# Calculated density of states near the Fermi level and work function of films that contain gold

Here we look at 14 films that contain gold. For each one, HSE06 calculations in the unnamed plane-wave code gave the density of states near the Fermi level and work function shown in the table. All structures had first been relaxed with a separate method, r2SCAN.

| crystal | crystal structure | film | DOS within 0.2 eV of the Fermi level (states/eV per atom) | work function (eV) |
|---|---|---|---|---|
| AuSnSb(001) | P2_13 | 10.0 Å | 0.25 | 4.43 |
| SrZnAu5(100) | I-4m2 | 3.6 Å | 0.31 | 4.69 |
| Sc3AuRu2(101) | P4/mmm | 12.3 Å | 0.39 | 3.27 |
| Ag8Au(110) | I4/mmm | 12.2 Å | 0.26 | 4.12 |
| Ag3Au2(10-11) | R-3m | 9.9 Å | 0.26 | 4.45 |
| V8Au(101) | I4/mmm | 8.7 Å | 0.86 | 3.72 |
| Zr4AgAu(110) | P4/mmm | 6.9 Å | 1.03 | 3.74 |
| TiAu4(101) | I4/m | 6.7 Å | 0.50 | 4.94 |
| Nb8Au(101) | I4/mmm | 6.4 Å | 0.78 | 3.71 |
| LaCuAuGe2(100) | I-4m2 | 8.5 Å | 0.37 | 3.95 |
| Zn5Au(10-10) | P-62m | 12.4 Å | 0.19 | 3.75 |
| InAu3Sb2(110) | I4/mmm | 11.2 Å | 0.37 | 4.66 |
| Ta8Au(110) | I4/mmm | 20.4 Å | 0.74 | 4.85 |
| AuO(001) | C2/c | 10.2 Å | 0.56 | 5.99 |

Compare the density of states near the Fermi level and work function columns: no clear pattern links them. Among these crystals, Zn5Au(10-10) has the lowest density of states near the Fermi level (0.19 states/eV per atom) and Zr4AgAu(110) the highest (1.03 states/eV per atom).